## Calculated Poisson's ratio, elastic constant C11, minimum optical phonon frequency and elastic constant C12 of crystals of three elements

Listed below are the Poisson's ratio, elastic constant C11, minimum optical phonon frequency and elastic constant C12 of 18 crystals of three elements. All values were obtained from MACE-MPA-0 calculations in MACE 0.3.16.

| crystal | structure | Poisson's ratio | C11 (GPa) | min. optical phonon at Γ (cm⁻¹) | C12 (GPa) |
|---|---|---|---|---|---|
| Ti2MoN3 | P-3m1 | 0.3208 | 414.71 | 104 | 184.4 |
| NiPtSi | I-4m2 | 0.3665 | 238.47 | 180 | 140.8 |
| Ti4AlN5 | R-3m | 0.2417 | 413.72 | 112 | 136.1 |
| TaNb2P3 | P-3m1 | 0.2784 | 255.15 | 70 | 77.1 |
| TiTaC2 | P4/mmm | 0.2169 | 606.49 | 192 | 218.6 |
| TaAlCo6 | P-6m2 | 0.3508 | 292.07 | 76 | 184.9 |
| Zn2SO | P4/mmm | 0.2793 | 182.59 | -189 | 49.7 |
| LuTiN2 | P4/mmm | 0.2222 | 428.99 | 158 | 160.4 |
| WTeO6 | P4mm | 0.2353 | 326.94 | -87 | 197.1 |
| TiRu2Ge | P4/mmm | 0.3093 | 399.02 | 132 | 173.4 |
| Al3CoAg2 | P3m1 | 0.3364 | 147.12 | 45 | 78.2 |
| LuAuSn | half-Heusler | 0.3110 | 141.29 | 116 | 71.5 |
| MgHgO2 | P3m1 | 0.3918 | 109.45 | 41 | 62.0 |
| In2CuO4 | spinel | 0.3340 | 150.77 | 71 | 90.2 |
| CoCuPd | P3m1 | 0.3228 | 265.11 | 92 | 121.7 |
| Ti4Co7Si6 | Im-3m | 0.2364 | 311.67 | 112 | 114.0 |
| Co3Ge2Se2 | R-3m | 0.2938 | 176.85 | -94 | 71.6 |
| Nb2GeO6 | R3 | 0.2469 | 131.41 | 36 | 69.4 |

The highest elastic constant C12 in the table is found for TiTaC2, with 218.6 GPa. The lowest elastic constant C12 is that of Zn2SO, with 49.7 GPa. A higher elastic constant C11 is mostly accompanied by a higher elastic constant C12 in this table. An exception is Ti4AlN5: its elastic constant C11 is higher than that of TaAlCo6 (413.72 GPa against 292.07 GPa), yet its elastic constant C12 is lower (136.1 GPa against 184.9 GPa). Grouping the table by whether the crystals contain titanium gives a mean elastic constant C12 of 164.5 GPa for those 6 crystals and 101.2 GPa for the others. By convention, imaginary frequencies are given here as negative numbers. Where one occurs, the structure is not stable in the form considered.